## Crystals that contain magnesium and their formation energy and mean nearest-neighbour distance

Calculations with SevenNet-0 in SevenNet gave the formation energy and mean nearest-neighbour distance of 12 crystals that contain magnesium. The table shows the results. The column for mean atomic mass does not come from the calculations. It is taken from the formula.

```json
[
  {"crystal": "LiMg14Ti (Amm2)", "formation energy (eV/atom)": 0.05, "mean nearest-neighbour distance (Å)": 3.0929, "mean atomic mass (u)": 24.69},
  {"crystal": "MgAl3 (Cmmm)", "formation energy (eV/atom)": 0.01, "mean nearest-neighbour distance (Å)": 2.9034, "mean atomic mass (u)": 26.31},
  {"crystal": "MgZnO2 (R3m)", "formation energy (eV/atom)": -2.06, "mean nearest-neighbour distance (Å)": 1.9965, "mean atomic mass (u)": 30.42},
  {"crystal": "MgZnNF (P-6m2)", "formation energy (eV/atom)": -1.23, "mean nearest-neighbour distance (Å)": 2.0344, "mean atomic mass (u)": 30.67},
  {"crystal": "Mg4Ta2O9 (P-3c1)", "formation energy (eV/atom)": -2.87, "mean nearest-neighbour distance (Å)": 1.9849, "mean atomic mass (u)": 40.21},
  {"crystal": "Sr3MgO4 (P4/mmm)", "formation energy (eV/atom)": -2.59, "mean nearest-neighbour distance (Å)": 2.3222, "mean atomic mass (u)": 43.90},
  {"crystal": "Mg2TaN3 (C2/m)", "formation energy (eV/atom)": -1.15, "mean nearest-neighbour distance (Å)": 2.1472, "mean atomic mass (u)": 45.26},
  {"crystal": "CaMg2Sn2S5 (I4/mmm)", "formation energy (eV/atom)": -1.09, "mean nearest-neighbour distance (Å)": 2.6373, "mean atomic mass (u)": 48.64},
  {"crystal": "PrMg2Al2 (P4/nmm)", "formation energy (eV/atom)": -0.18, "mean nearest-neighbour distance (Å)": 2.8394, "mean atomic mass (u)": 48.70},
  {"crystal": "SrMg2Sn2S5 (I4/mmm)", "formation energy (eV/atom)": -1.09, "mean nearest-neighbour distance (Å)": 2.6234, "mean atomic mass (u)": 53.40},
  {"crystal": "MgCd4O5 (Cm)", "formation energy (eV/atom)": -1.35, "mean nearest-neighbour distance (Å)": 2.1354, "mean atomic mass (u)": 55.39},
  {"crystal": "KMgBi (P4/nmm)", "formation energy (eV/atom)": -0.48, "mean nearest-neighbour distance (Å)": 3.2501, "mean atomic mass (u)": 90.79}
]
```

Of all crystals here, KMgBi has the largest mean nearest-neighbour distance, with 3.2501 Å. At the other end is Mg4Ta2O9, with 1.9849 Å. In most cases, a larger mean nearest-neighbour distance comes with a higher formation energy. Sr3MgO4 and MgZnNF go against this trend. Sr3MgO4 has the larger mean nearest-neighbour distance of the two, 2.3222 Å against 2.0344 Å. Yet its formation energy is lower: -2.59 eV/atom against -1.23 eV/atom.